Using the unnamed code, the density and formation energy of the 11 crystals that contain platinum collected in this table were computed with r2SCAN. Mean atomic masses were obtained from the formulas and are not outputs of the calculations.

| crystal | density (g/cm³) | formation energy (eV/atom) | mean atomic mass (u) |
|---|---|---|---|
| PtIr (WC type) | 21.7 | 0.202 | 193.7 |
| Pt2B (Pnnm) | 17.0 | -0.286 | 133.7 |
| PdPt3TeO3 (Pm) | 11.4 | -0.205 | 108.4 |
| CuPt2Mo2 (I4mm) | 14.8 | -0.180 | 129.1 |
| VPdPt (Fmm2) | 13.7 | -0.461 | 117.5 |
| Al10Co3PtRh (Pm) | 5.3 | -0.507 | 49.6 |
| AlPt7 (Fm-3m) | 19.2 | -0.353 | 174.1 |
| AlCuPt2 (I-4m2) | 14.2 | -0.579 | 120.2 |
| Au2PdPt (P-6m2) | 17.7 | -0.004 | 173.9 |
| Pt2Bi3 (P6_3/mmc) | 13.5 | -0.203 | 203.4 |
| Al8AgAu4Pt3 (P1) | 10.6 | -0.615 | 106.1 |

- At the upper end of the range of density lies PtIr with 21.7 g/cm³, and at the lower end Al10Co3PtRh with 5.3 g/cm³.
- Crystals with a higher mean atomic mass tend to have a higher density as well.
- Compared with Pt2B, Pt2Bi3 has a higher mean atomic mass (203.4 u vs. 133.7 u) and still a lower density (13.5 g/cm³ vs. 17.0 g/cm³), contrary to the trend.
- The lower density of Pt2Bi3 compared with Pt2B comes from the volume per atom, which is 24.98 Å³ against 13.09 Å³. This larger volume more than makes up for the heavier atoms of Pt2Bi3.

Some of these crystals exist only on paper, and calculations of this kind cannot show whether all of them can be made.